### Results for crystals of two elements: density and volume per atom

For 12 crystals of two elements, the density and volume per atom were calculated with PBE using VASP. The results are given in the table below. The mean atomic mass column was determined from the composition alone and did not depend on the calculations.

```
crystal    structure  density (g/cm³)  volume per atom (Å³)  mean atomic mass (u)
SiSb2         P4/nmm             6.19                  24.3                    91
KSi2            Pccm             1.51                  34.9                    32
FePt     zinc blende            11.08                  18.8                   125
Mg5Co3         Pm-3m             3.31                  18.7                    37
MoSi3          P-6m2             5.02                  14.9                    45
Pr2B          P4/nmm             6.66                  24.3                    98
Al5P2           Cmmm             2.54                  18.4                    28
MnI        CsCl type             6.24                  24.2                    91
RbBr2         P4/mmm             3.41                  39.9                    82
Ga2Cl       P4_2/nmc             3.24                  29.9                    58
PdGe6          P-3m1             5.59                  23.0                    77
Ga2I     cubic Laves             5.37                  27.4                    89
```

The density was highest for FePt (11.08 g/cm³) and lowest for KSi2 (1.51 g/cm³). A tendency was seen for the mean atomic mass to be higher in crystals with a higher density. The trend was broken by Mg5Co3 and Ga2Cl: although the density was higher for Mg5Co3 (3.31 g/cm³) than for Ga2Cl (3.24 g/cm³), the mean atomic mass of Mg5Co3 was lower, at 37 u against 58 u. Density equals the mean atomic mass over the volume per atom. For masses in u and volumes in Å³, a factor of 1.6605 converts the result to g/cm³.